Calculated density, mean nearest-neighbour distance, minimum optical phonon frequency and maximum zone-centre phonon frequency without LO shift for crystals of space group P-6

The density, mean nearest-neighbour distance, minimum optical phonon frequency and maximum zone-centre phonon frequency without LO shift in this table come from MACE-MPA-0 calculations in MACE 0.3.16 and cover 12 crystals of space group P-6.

```
crystal      density (g/cm³)  mean nearest-neighbour distance (Å)  min. optical phonon at Γ (cm⁻¹)  max. phonon at Γ, no LO shift (cm⁻¹)
TaAlN2                 9.141                                 2.08                           -121.0                                603.10
Hf2Ti3CrN6             7.923                                 2.03                            107.3                                600.27
TaWMoN3               12.890                                 2.05                             36.1                                540.49
TaRuC2                11.262                                 2.09                            -71.6                                518.49
Ta3Ir3SiGe2           15.528                                 2.50                             47.3                                421.49
Ti3Co3SiGe2            6.727                                 2.42                             83.8                                408.67
Ta3Ru3SiGe2           12.186                                 2.53                             37.6                                379.71
Zr3Co3SiGe2            7.461                                 2.55                             95.3                                378.36
Ti3Pt3Si2Ge           10.398                                 2.51                             60.4                                377.13
Hf3Co3SiGe2           10.873                                 2.52                             80.3                                374.62
TaNb5P6                6.420                                 2.45                            -76.7                                333.29
TaIr6SiGe             18.284                                 2.59                             26.8                                259.94
```

Sorting by mean nearest-neighbour distance puts the crystals roughly, but not exactly, in order of falling maximum zone-centre phonon frequency without LO shift. One exception is Ta3Ru3SiGe2: its mean nearest-neighbour distance is larger than that of TaNb5P6 (2.53 Å against 2.45 Å), yet its maximum zone-centre phonon frequency without LO shift is higher (379.71 cm⁻¹ against 333.29 cm⁻¹).

Mean nearest-neighbour distance ranges from 2.03 Å for Hf2Ti3CrN6 up to 2.59 Å for TaIr6SiGe. I do not find a consistent direction in the mean nearest-neighbour distance along Ti3Co3SiGe2 2.42 Å, Zr3Co3SiGe2 2.55 Å, Hf3Co3SiGe2 2.52 Å, even though only one element moves down its group.

In the phonon table, a negative frequency stands for an imaginary one. Where one appears, the structure is not stable in this form.